# Distance to the site's neighbours and change in volume per atom of point defects in crystals that contain tin

In this experiment 19 point defects in crystals that contain tin were calculated with LDA in Quantum ESPRESSO, and their distance to the site's neighbours and change in volume per atom are set out below.

```
crystal   crystal structure                                          defect  mean distance to neighbours (Å)  change in volume (%)
Si3SnO8                Cmmm                                         12.5% N                             1.86                   1.8
Si2GeSn                P3m1                                          25% In                             2.73                   4.6
CuAu2Sn3             Cmc2_1                                        16.7% As                             2.73                  -2.0
HfSn3O8                C2/m                       S-doped, cell of 24 atoms                             2.35                   3.7
CuSn              NiAs type                                          25% Au                             2.75                   5.5
Ta3Sn                 Pm-3n                                          25% In                             2.93                   0.1
Ti2Sn              P6_3/mmc                                          25% Sb                             2.87                  -0.1
ZrSnO4                 Cmmm                      Al-doped, cell of 24 atoms                             1.95                  -2.7
SnO2                 rutile  6.25% N, +3% biaxial strain in the (001) plane                             2.11                   0.5
Sn2Se3S               P-3m1                                        16.7% Cl                             2.81                  -0.4
SiGeSn2                 R3m                                        14.3% In                             2.66                   0.7
ZrSnS4                 P2/m                                           25% P                             2.63                  -4.0
NiAg5Sn2               Pmm2                                          25% Ge                             2.79                  -0.9
SrSnO3                 Imma                                         16.7% S                             2.46                  12.2
Si4Ge7Sn               P3m1                                           25% P                             2.47                  -0.3
AuSn              NiAs type                                          25% Ga                             2.80                   1.1
GeSn            zinc blende                                          25% Al                             2.47                  -4.8
Sn                 P6_3/mmc                                         12.5% P                             2.63                  -5.8
Sn4SeS7                 R3m                      As-doped, cell of 24 atoms                             2.70                  -0.1
```

Ordering the crystals by change in volume per atom does not bring the distance to the site's neighbours into any recognisable order. No crystal in the table exceeds SrSnO3 with 16.7% S in change in volume per atom (12.2 %), and none falls below Sn with 12.5% P (-5.8 %).